The mean nearest-neighbour distance, ionisation energy and electron affinity of selected films that contain sulfur, as calculated

For 17 films that contain sulfur, we report the mean nearest-neighbour distance, ionisation energy and electron affinity as obtained from calculations with PBEsol, run in GPAW 26.7.0.

```
crystal	crystal structure	film	mean nearest-neighbour distance (Å)	ionisation energy (eV)	electron affinity (eV)
ZnSiCS(11-20)	R3m	6.6 Å	1.95	5.0	3.90
BeS(10-10)	wurtzite	8.9 Å	2.04	6.4	3.02
Li2S(11-20)	P6_3/mmc	5.8 Å	2.31	5.0	2.05
Zn3Se2S(10-10)	–	10 Å, S at the surface	2.33	5.9	4.02
RbFeS2(001)	C2/c	7.2 Å	2.40	4.4	4.40
Na3LiS4(11-20)	P-6m2	10.8 Å	2.42	4.2	3.12
ScAgS2(11-20)	R3m	3.7 Å	2.43	5.9	3.94
SrAgSF(100)	P4/nmm	6.1 Å	2.43	3.7	3.05
GeS(11-20)	R3m	7.5 Å	2.44	4.9	4.03
Cs2LiVS4(100)	Fddd	5.8 Å	2.46	3.7	3.62
CdHgS2(11-20)	R3m	8.3 Å	2.47	5.8	4.64
MgCdTeS(11-20)	R3m	8.6 Å	2.51	5.8	3.99
NaBiS2(11-20)	R-3m	8.0 Å	2.62	4.8	2.99
Ge3Sn2Te3S2(010)	Cm	8.3 Å	2.67	4.7	3.97
Sn2Pb3S5(010)	C2/m	8.8 Å	2.81	4.1	3.59
PbS(001)	rock salt	14.7 Å	2.82	4.3	3.65
Pb2TeS(010)	–	8 Å, S at the surface	2.94	4.8	4.30
```

In this table, the ionisation energy and the electron affinity show no clear relation to each other. Splitting the table into the 3 crystals that contain lithium and all others gives mean electron affinities of 2.93 eV and 3.82 eV, respectively.